Using VASP at the PBE level, we obtain the mean nearest-neighbour distance, formation energy and density of 9 crystals that contain lead, listed in the table.

| crystal | mean nearest-neighbour distance (Å) | formation energy (eV/atom) | density (g/cm³) |
|---|---|---|---|
| PbTe (CsCl type) | 3.46 | -0.1858 | 8.724 |
| Pb10TeSeS8 (P-1) | 2.99 | -0.5162 | 7.462 |
| NbSnPb2S6 (P4/mmm) | 2.61 | -0.3323 | 5.520 |
| Ag2GePbSe4 (I-4) | 2.56 | -0.2416 | 5.672 |
| TiNbPb2O6 (P4/mmm) | 2.16 | -2.1819 | 8.262 |
| Sr3Ti2PbO9 (P4/mmm) | 2.15 | -2.6015 | 5.858 |
| CaFePbBiO6 (F-43m) | 2.12 | -1.3710 | 7.337 |
| WPb2O5 (Pnma) | 2.06 | -1.6854 | 9.405 |
| NbInPb2O6 (Amm2) | 2.05 | -1.8054 | 7.885 |

In most cases a higher formation energy comes with a larger mean nearest-neighbour distance. A case that does not fit is the comparison of Ag2GePbSe4 (formation energy -0.2416 eV/atom, mean nearest-neighbour distance 2.56 Å) with Pb10TeSeS8 (formation energy -0.5162 eV/atom, mean nearest-neighbour distance 2.99 Å), where the higher formation energy is accompanied by a smaller mean nearest-neighbour distance. Averaging over the 5 crystals that contain oxygen, we obtain a formation energy of -1.9290 eV/atom. The remaining crystals average -0.3190 eV/atom. PbTe has the highest formation energy in the table (-0.1858 eV/atom), and Sr3Ti2PbO9 has the lowest formation energy (-2.6015 eV/atom).